## Density, volume per atom and Fermi velocity across crystals of two elements

This table covers 12 crystals of two elements. Its columns give the density, volume per atom and Fermi velocity, computed with MS2 using GPAW. The mean atomic mass is not a calculated result. It follows directly from the formula.

| crystal | structure | density (g/cm³) | volume per atom (Å³) | mean Fermi velocity (×10⁵ m/s) | mean atomic mass (u) |
|---|---|---|---|---|---|
| In2Cu | antifluorite | 8.0 | 20.17 | 12.78 | 97.73 |
| In2Au | antifluorite | 10.3 | 22.89 | 12.03 | 142.20 |
| AuSn | NiAs type | 11.7 | 22.34 | 11.62 | 157.84 |
| TaC | zinc blende | 11.6 | 13.84 | 7.15 | 96.48 |
| GaP | NiAs type | 4.9 | 16.94 | 6.82 | 50.35 |
| BaHg | CsCl type | 7.9 | 35.74 | 6.54 | 168.96 |
| MoP | NiAs type | 7.3 | 14.39 | 5.88 | 63.46 |
| LaCu2 | P6/mmm | 7.3 | 20.16 | 5.46 | 88.67 |
| AgS | zinc blende | 5.1 | 22.61 | 4.75 | 69.97 |
| MnNi3 | Cu3Au type | 8.7 | 11.01 | 3.92 | 57.75 |
| Zr3Cu | Cu3Au type | 7.1 | 19.60 | 2.82 | 84.30 |
| TiH2 | fluorite | 3.9 | 7.10 | 2.03 | 16.63 |

AuSn has the highest density here, 11.7 g/cm³. TiH2 has the lowest, 3.9 g/cm³. The density and the mean atomic mass tend to move together. A higher density usually comes with a higher mean atomic mass. There can be exceptions. Not every pair follows this. For TaC, the density is 11.6 g/cm³, above the 7.9 g/cm³ of BaHg. But the mean atomic mass of TaC is 96.48 u, which is lower than the 168.96 u of BaHg. BaHg is the less dense of the two. This is despite its heavier atoms. The whole reason is volume: 35.74 Å³ per atom for BaHg, 13.84 Å³ for TaC. Density is mean atomic mass over volume per atom. The density of AuSn is 11.7 g/cm³. That of TaC is 11.6 g/cm³, nearly the same. But their mean atomic mass values, 157.84 u and 96.48 u, are clearly apart.